Calculations with PBE in GPAW gave formation energy and maximum atomic spin moment for 8 crystals of space group Pmm2. The results are listed below. The mean atomic mass follows directly from the formula. It was not calculated.

```
crystal     mean atomic mass (u)  formation energy (eV/atom)  max. spin moment of an atom (μB)
KTiSO                         34                      -1.660                               0.7
Ti3Al3Ru2                     53                      -0.470                               0.2
FeCoNi                        58                       0.023                               2.5
MnFe2CoNi8                    58                      -0.089                               3.2
TaAl4Co2Mo                    63                      -0.142                               1.1
Fe3WMo2Ge2                    86                       0.095                               2.2
YHf2V                        124                       0.304                               1.6
Zr3Hf4Mn                     130                       0.080                               3.3
```

Crystals with a higher mean atomic mass mostly have a higher formation energy as well. Compare TaAl4Co2Mo and FeCoNi. For TaAl4Co2Mo, the mean atomic mass is 63 u, for FeCoNi it is 58 u. So the mean atomic mass of TaAl4Co2Mo is higher. But the formation energy of TaAl4Co2Mo, -0.142 eV/atom, is lower than that of FeCoNi, 0.023 eV/atom.